## Crystals that contain phosphorus: effective electron mass and effective hole mass

Calculated values of effective electron mass and effective hole mass for 10 crystals that contain phosphorus follow. Method: PBE. Program: GPAW. Before these calculations, each structure was relaxed with PBEsol. Mean atomic mass is taken from the formula, not from the calculations.

| crystal | structure | electron mass (mₑ) | mean atomic mass (u) | hole mass (mₑ) |
|---|---|---|---|---|
| In3AsP2 | I-4m2 | 0.026 | 80 | 0.067 |
| Ga3SbAsP | Cm | 0.044 | 73 | 0.089 |
| Ga3In3AsP5 | Cm | 0.070 | 65 | 0.144 |
| ZnSnP2 | I-42d | 0.075 | 62 | 0.155 |
| AlGa2As2P | Cm | 0.093 | 58 | 0.185 |
| AlGaInP3 | P3m1 | 0.135 | 51 | 0.251 |
| AlGa2InP4 | Amm2 | 0.251 | 51 | 0.243 |
| LiPSe2 | Cc | 0.382 | 49 | 0.358 |
| SrLiAl2InP4 | P-42m | 0.133 | 43 | 1.466 |
| Y2AsPO8 | I-4m2 | 0.672 | 34 | 3.518 |

Range of the effective electron mass: from 0.026 mₑ for In3AsP2 to 0.672 mₑ for Y2AsPO8. A higher mean atomic mass mostly goes with a smaller effective electron mass in this table. AlGa2InP4 has a higher mean atomic mass than SrLiAl2InP4 (51 u against 43 u). Its effective electron mass is nevertheless larger: 0.251 mₑ against 0.133 mₑ.